Here are 10 crystals that contain oxygen with their onset of strong absorption and reflectance at 589 nm. The values come from r2SCAN (shifted to the RS-DDH gap) calculations run in VASP.

```
crystal	structure	onset of absorption above 10 per μm (eV)	reflectance at 589 nm (%)
KNbO3	R3m	5.129	13
SrSnO3	Imma	5.003	9
PbTiO3	P4mm	4.826	17
K2TaNbO6	R3m	4.702	14
SnPbO3	cubic perovskite	4.681	15
KTaO3	cubic perovskite	4.509	13
HfPbO3	cubic perovskite	4.242	17
PbZrO3	cubic perovskite	4.131	18
Ti2SnPbO6	I4mm	3.770	17
PbTiO3	cubic perovskite	3.653	22
```

Crystals with a higher reflectance at 589 nm mostly have a lower onset of strong absorption, though not in every case. PbTiO3 (P4mm) doesn't fit that tendency. Its reflectance at 589 nm is higher than that of KTaO3 (17 % against 13 %), yet its onset of strong absorption is higher (4.826 eV against 4.509 eV).

PbTiO3 (cubic perovskite) has the highest reflectance at 589 nm in the table (22 %), and SrSnO3 has the lowest reflectance at 589 nm (9 %). Taking the 6 crystals that contain lead as one group, their mean reflectance at 589 nm is 18 %, while the other crystals average 12 %.